### Defect formation energy and outward shift of the neighbours computed for a set of titanium vacancies

For 9 titanium vacancies, the defect formation energy and outward shift of the neighbours were calculated with SevenNet-0 using SevenNet 0.13.0, and the results are given below.

\begin{tabular}{lrrrr}
\hline
crystal & crystal structure & defect & defect formation energy (eV) & mean outward shift of neighbours (Å) \\
\hline
ZrTi3Si8 & C222 & Ti vacancy (14-fold site), cell of 35 atoms & 2.96 & 0.0 \\
TiW & CsCl type & Ti vacancy, cell of 31 atoms & 3.24 & -0.2 \\
ZrTi3N4 & Pm-3m & Ti vacancy, cell of 31 atoms & 3.38 & 0.1 \\
Ti3W3C5 & Cm & Ti vacancy (site 1 of 2), cell of 32 atoms & 4.96 & 0.0 \\
Ti4CN3 & P4/mmm & Ti vacancy (next to 4 C and 2 N), cell of 31 atoms & 5.47 & 0.0 \\
TiSiC2 & P3m1 & Ti vacancy (site 2 of 4), cell of 47 atoms & 7.23 & 0.1 \\
Ti3NbO8 & Cmmm & Ti vacancy (site 2 of 2), cell of 23 atoms & 8.80 & 0.2 \\
TiRuO4 & P-42\_1m & Ti vacancy, cell of 23 atoms & 8.93 & 0.2 \\
BaSrTi2O6 & I4mm & Ti vacancy, cell of 29 atoms & 14.04 & 0.1 \\
\hline
\end{tabular}

Crystals with a higher defect formation energy mostly had a larger outward shift of the neighbours as well. Against this tendency, the outward shift of the neighbours of the Ti vacancy in Ti4CN3 (0.0 Å) was smaller than that of the Ti vacancy in ZrTi3N4 (0.1 Å), even though its defect formation energy was higher (5.47 eV against 3.38 eV).